**Density of states near the Fermi level and Fermi velocity of crystals of two elements**

With optB88-vdW in CP2K 2026.2, the density of states near the Fermi level and Fermi velocity were calculated for 8 crystals of two elements. The table collects the results. All structures were first relaxed with PBE, and these relaxed structures were used here. Unlike the other columns, the mean atomic mass was not calculated but taken from the formula.

```
crystal  structure  DOS within 0.2 eV of the Fermi level (states/eV per atom)  mean Fermi velocity (×10⁵ m/s)  mean atomic mass (u)
InAg          P3m1                                                       0.34                            10.3                   111
ZrN      rock salt                                                       0.33                            10.2                    53
MoP        WC type                                                       0.40                             6.1                    63
IrRu2         Immm                                                       1.01                             5.8                   131
ZrC      rock salt                                                       0.15                             5.6                    52
NbN      NiAs type                                                       0.20                             4.6                    53
TiW           Cmmm                                                       1.42                             4.1                   116
VNi3        I4/mmm                                                       0.71                             2.7                    57
```

Of all entries, TiW has the highest density of states near the Fermi level (1.42 states/eV per atom) and ZrC the lowest (0.15 states/eV per atom). Crystals with a higher mean atomic mass mostly have a higher density of states near the Fermi level as well, though the rule does not hold for every pair. Against this tendency, InAg has a higher mean atomic mass than VNi3 (111 u against 57 u) but a lower density of states near the Fermi level (0.34 states/eV per atom against 0.71 states/eV per atom).